For this exercise we take 11 crystals of three elements and tabulate their elastic constant C12, density and elastic constant C44, values that were calculated with MACE-MPA-0 using MACE. The mean atomic mass is fixed by the formula, so it is not among the calculated results.

| crystal | mean atomic mass (u) | C12 (GPa) | density (g/cm³) | C44 (GPa) |
|---|---|---|---|---|
| LiMgPt4 (P-6) | 135.3 | 133.46 | 14.784 | 31.97 |
| Pd3Pt3Sb2 (I-4m2) | 143.5 | 150.17 | 13.996 | 41.14 |
| HgPt2Te3 (P-3m1) | 162.3 | 48.96 | 10.278 | 3.06 |
| MnTlF3 (cubic perovskite) | 63.3 | 41.94 | 6.492 | 26.31 |
| NbGeC2 (P3m1) | 47.4 | 123.17 | 6.015 | 22.39 |
| RuMo2Si6 (P-3m1) | 51.3 | 148.48 | 5.725 | 124.09 |
| Mg2BiBr (R-3m) | 84.4 | 35.31 | 5.031 | 2.72 |
| BeCuO2 (I-42d) | 26.1 | 155.03 | 4.830 | 74.91 |
| Mn2TeSe (R3m) | 79.1 | 27.85 | 4.457 | 11.33 |
| LaCeCl6 (P-6) | 61.5 | 19.44 | 3.776 | 25.63 |
| B5P4N (R3m) | 19.2 | 129.09 | 3.035 | 85.19 |

Of all the crystals in the table, RuMo2Si6 has the highest elastic constant C44, 124.09 GPa, and Mg2BiBr the lowest, 2.72 GPa. If we order the crystals by elastic constant C44, the elastic constant C12 mostly increases along the list, so a higher elastic constant C44 tends to come with a higher elastic constant C12. LaCeCl6 and HgPt2Te3 go against this tendency. LaCeCl6 has the higher elastic constant C44 (25.63 GPa against 3.06 GPa), yet its elastic constant C12 is lower: 19.44 GPa against 48.96 GPa.